### Crystals that contain antimony and their calculated Young's modulus, minimum direct gap and density

The table below gives the Young's modulus, minimum direct gap and density of 8 crystals that contain antimony. I calculated all values with r2SCAN in the unnamed plane-wave code.

```
crystal             structure  Young's modulus (GPa)  minimum direct gap (eV)  density (g/cm³)
In3SbP2                 I-4m2                     74                     0.32             5.09
Al4GeSb2Se              I-42m                     84                     1.11             3.93
Ga4GeSb2Se              I-42m                     85                     0.33             5.31
InBSbP                    R3m                    121                     0.80             5.27
AlB2SbP2                 P3m1                    193                     0.79             3.82
Ba2ScSbO6               Fm-3m                    248                     4.24             6.42
Mg2Sb3AsO12              Cmm2                    283                     1.85             5.85
NaSbO3       cubic perovskite                    296                     1.58             5.39
```

Ba2ScSbO6 has the highest density in the table, at 6.42 g/cm³, while AlB2SbP2 has the lowest, at 3.82 g/cm³. Where one crystal has a larger minimum direct gap than another, its density is in most cases higher too. Al4GeSb2Se does not fit this tendency: its minimum direct gap is larger than that of Ga4GeSb2Se (1.11 eV against 0.33 eV), yet its density is lower (3.93 g/cm³ against 5.31 g/cm³). Such calculations cannot establish that all of these crystals can be made. Some of them have only been described on paper.